In this example, 10 crystals that contain nitrogen are compared. Their refractive index and mean nearest-neighbour distance were calculated with PBEsol, using VASP.

```
crystal     structure  long-wavelength refractive index  mean nearest-neighbour distance (Å)
ScGa2In3N6       C2/m                              3.12                               2.1891
Ga2InN3         P-3m1                              3.01                               2.1603
LuScInN3         Imm2                              3.10                               2.2699
Y2C3N6           C2/m                              2.16                               1.4264
YAlGaN3          P2_1                              2.42                               1.9560
ScAl2GaN4          Pm                              2.36                               1.9185
ZnCdC2N4        P-3m1                              2.18                               1.4924
K2NaN9           C2/m                              1.51                               1.5674
Si3Sn3N8          P-6                              2.33                               1.8203
ZnGa2GeN4       I-42m                              2.46                               1.9072
```

For LuScInN3, the mean nearest-neighbour distance is largest in the table, at 2.2699 Å. For Y2C3N6, it is smallest, at 1.4264 Å. A higher refractive index mostly goes with a larger mean nearest-neighbour distance in this table, but not in every case. Not all crystals follow the trend, as ScGa2In3N6 and LuScInN3 show. The refractive index is higher for ScGa2In3N6 (3.12 versus 3.10), but the mean nearest-neighbour distance of ScGa2In3N6, 2.1891 Å, is smaller than that of LuScInN3, 2.2699 Å.